Crystals that contain silver: volume per atom, formation energy and density

For 12 crystals that contain silver we tabulate the volume per atom, formation energy and density. These are computed results, obtained with PBEsol using GPAW 26.7.0. The mean atomic mass in the table is not a calculated result. It follows directly from the chemical formula.

| crystal | structure | volume per atom (Å³) | formation energy (eV/atom) | mean atomic mass (u) | density (g/cm³) |
|---|---|---|---|---|---|
| BeAgSb | P6_3mc | 19.2 | 0.165 | 79.5 | 6.9 |
| NbAg | P4/nmm | 17.2 | 0.111 | 100.4 | 9.7 |
| In2Ag2Au | Aea2 | 20.5 | 0.019 | 128.5 | 10.4 |
| NiAgO4 | Amm2 | 10.2 | -0.045 | 38.4 | 6.2 |
| Al8Cu2AgAu | C222 | 16.0 | -0.133 | 54.0 | 5.6 |
| Cd2Cu2Ag2GeSnSe8 | C2 | 24.8 | -0.298 | 86.9 | 5.8 |
| AgSn2AsBr2 | P-6m2 | 26.2 | -0.313 | 96.7 | 6.1 |
| LiIn2AgTe4 | I-4 | 32.5 | -0.400 | 106.9 | 5.5 |
| Ag4TeO5 | P-1 | 13.8 | -0.454 | 63.9 | 7.7 |
| ScAg2BiS4 | P2/m | 20.0 | -0.722 | 74.7 | 6.2 |
| Zn2AlAgS4 | I-42m | 20.0 | -0.786 | 49.2 | 4.1 |
| K2AgWBr6 | Fm-3m | 29.5 | -0.856 | 84.9 | 4.8 |

There is a tendency, rather than a strict rule, for a higher mean atomic mass to accompany a larger volume per atom. Compare NbAg with K2AgWBr6. The mean atomic mass is 100.4 u for NbAg and 84.9 u for K2AgWBr6, so NbAg has the higher mean atomic mass, but its volume per atom is smaller: 17.2 Å³ against 29.5 Å³.